### Crystals of two elements compared by Fermi velocity and density of states near the Fermi level

The table lists the Fermi velocity and density of states near the Fermi level of 19 crystals of two elements, calculated with PW91 in Elk. Structure relaxation had been done beforehand with PBEsol. The mean atomic mass needs no calculation, since it follows from each formula.

<table>
<tr><th>crystal</th><th>structure</th><th>mean Fermi velocity (×10⁵ m/s)</th><th>DOS within 0.2 eV of the Fermi level (states/eV per atom)</th><th>mean atomic mass (u)</th></tr>
<tr><td>IrMo</td><td>Pmma</td><td>5.773</td><td>0.673</td><td>144.09</td></tr>
<tr><td>Ag3Pt</td><td>Cu3Au type</td><td>8.687</td><td>0.326</td><td>129.67</td></tr>
<tr><td>Ta2C</td><td>CdI2 type</td><td>4.508</td><td>0.232</td><td>124.64</td></tr>
<tr><td>InTe</td><td>rock salt</td><td>10.079</td><td>0.457</td><td>121.21</td></tr>
<tr><td>LiAu</td><td>CsCl type</td><td>8.810</td><td>0.245</td><td>101.95</td></tr>
<tr><td>LiAu</td><td>R-3m</td><td>9.878</td><td>0.300</td><td>101.95</td></tr>
<tr><td>WB</td><td>Cmcm</td><td>6.709</td><td>0.397</td><td>97.33</td></tr>
<tr><td>InSe</td><td>rock salt</td><td>8.637</td><td>0.484</td><td>96.90</td></tr>
<tr><td>TaC</td><td>rock salt</td><td>9.606</td><td>0.313</td><td>96.48</td></tr>
<tr><td>TaB</td><td>Cmcm</td><td>6.607</td><td>0.207</td><td>95.88</td></tr>
<tr><td>GaSb</td><td>NiAs type</td><td>9.532</td><td>0.571</td><td>95.74</td></tr>
<tr><td>GaSb</td><td>I-4m2</td><td>12.062</td><td>0.389</td><td>95.74</td></tr>
<tr><td>GaSb</td><td>Immm</td><td>12.133</td><td>0.388</td><td>95.74</td></tr>
<tr><td>NbMo</td><td>R-3m</td><td>5.945</td><td>0.886</td><td>94.43</td></tr>
<tr><td>Fe3Pt</td><td>Cu3Au type</td><td>3.134</td><td>1.178</td><td>90.65</td></tr>
<tr><td>NbCo</td><td>CsCl type</td><td>3.507</td><td>0.850</td><td>75.92</td></tr>
<tr><td>CoSe</td><td>NiAs type</td><td>3.224</td><td>0.908</td><td>68.95</td></tr>
<tr><td>V2Ni</td><td>antifluorite</td><td>2.433</td><td>1.824</td><td>53.53</td></tr>
<tr><td>Ti2Ni</td><td>antifluorite</td><td>2.153</td><td>1.766</td><td>51.48</td></tr>
</table>

In general, the density of states near the Fermi level decreases as the mean atomic mass increases, though not in every case. The trend does not always hold. IrMo has a higher mean atomic mass than TaB (144.09 u against 95.88 u), yet its density of states near the Fermi level is higher: 0.673 states/eV per atom compared with 0.207 states/eV per atom. V2Ni has the highest density of states near the Fermi level in the table (1.824 states/eV per atom), and TaB has the lowest density of states near the Fermi level (0.207 states/eV per atom).